## Crystals that contain chlorine and their volume per atom, density and band gap

The volume per atom, density and band gap shown here for 14 crystals that contain chlorine were obtained by calculation, with PBEsol as the method and Quantum ESPRESSO as the program. The mean atomic mass is not a calculated result. It follows directly from the formula.

```
crystal       structure  volume per atom (Å³)  mean atomic mass (u)  density (g/cm³)  band gap (eV)
La5Sn3Cl       P6_3/mcm                29.637                120.68              6.8          0.000
TlCl          rock salt                31.518                119.91              6.3          2.071
Cs2Ge2Br3Cl3         Cm                31.919                 75.71              3.9          0.747
InCl               Cmcm                27.422                 75.13              4.5          0.717
Cs2ZrCl6          Fm-3m                30.784                 63.30              3.4          3.628
NaSr2AsCl2        P-6m2                28.827                 57.34              3.3          0.159
Ba2Zr6BCl17        I4/m                25.078                 55.21              3.7          1.060
Y2PCl3           P4/mmm                26.093                 52.52              3.3          0.000
Ca2BrCl3          P-6m2                34.170                 44.40              2.2          4.039
Mn2PCl             R-3m                15.572                 44.08              4.7          0.000
K2PbClF6          Fm-3m                20.942                 43.48              3.4          0.000
RbK5Cl6            C2/m                30.937                 41.14              2.2          5.087
VCl2           fluorite                18.886                 40.61              3.6          0.000
Na2MnCl4           Pbam                22.077                 34.67              2.6          1.868
```

The band gap and the volume per atom tend to move together. A larger band gap usually comes with a larger volume per atom, but not in every case. One exception is Na2MnCl4 compared with La5Sn3Cl. Although the band gap of Na2MnCl4 is larger, at 1.868 eV against 0.000 eV, its volume per atom of 22.077 Å³ is smaller than the 29.637 Å³ of La5Sn3Cl. Cs2ZrCl6 and Cs2Ge2Br3Cl3 also fail to follow the pattern. The values 3.628 eV and 0.747 eV give Cs2ZrCl6 the larger band gap, but Cs2ZrCl6 reaches a volume per atom of 30.784 Å³, which is smaller than the 31.919 Å³ of Cs2Ge2Br3Cl3.